# Crystals that contain tellurium: band gap, mean nearest-neighbour distance and formation energy

For 15 crystals that contain tellurium, the table gives the band gap, mean nearest-neighbour distance and formation energy as calculated with HSE06 using the unnamed plane-wave code. No calculation is needed for the mean atomic mass, which the formula fixes.

```
crystal,structure,band gap (eV),mean nearest-neighbour distance (Å),formation energy (eV/atom),mean atomic mass (u)
AuSbTe,C2/c,0.79,2.713,-0.141,149
In2GeTe,I-42d,0.38,2.702,-0.221,107
Ga4GeSb2Te,I-42m,0.78,2.545,-0.247,90
CdCuAgSiTe4,I-4,1.16,2.616,-0.294,103
AlAuTe2,I-42d,1.15,2.665,-0.406,120
Al2GaCd3Sb3Te3,Cm,1.32,2.702,-0.408,101
CaZn5Te6,P-31m,0.00,2.894,-0.482,94
AlGaCu2Te2Se2,C2,1.54,2.483,-0.573,80
ZnCd4Te4Se,R3m,1.26,2.733,-0.620,110
Zn4BeTe2Se3,Imm2,2.13,2.475,-0.727,76
Li3VTe4,P-43m,1.84,2.593,-0.734,73
Zn4CdTeSe4,Imm2,1.56,2.517,-0.783,82
CaCu2Te2,P-3m1,1.93,2.764,-0.826,84
Mg2Cd2Te3S,Cm,1.97,2.657,-0.897,86
Mg2TeS,Cm,2.80,2.548,-1.257,52
```

A larger band gap mostly goes with a lower formation energy. Compared with CaZn5Te6, AuSbTe has the larger band gap (0.79 eV against 0.00 eV) and still the higher formation energy (−0.141 eV/atom against −0.482 eV/atom). A mean formation energy of −0.265 eV/atom holds for the 3 crystals that contain antimony, and one of −0.652 eV/atom for the others. AuSbTe has the highest formation energy in the table (−0.141 eV/atom). The lowest belongs to Mg2TeS (−1.257 eV/atom).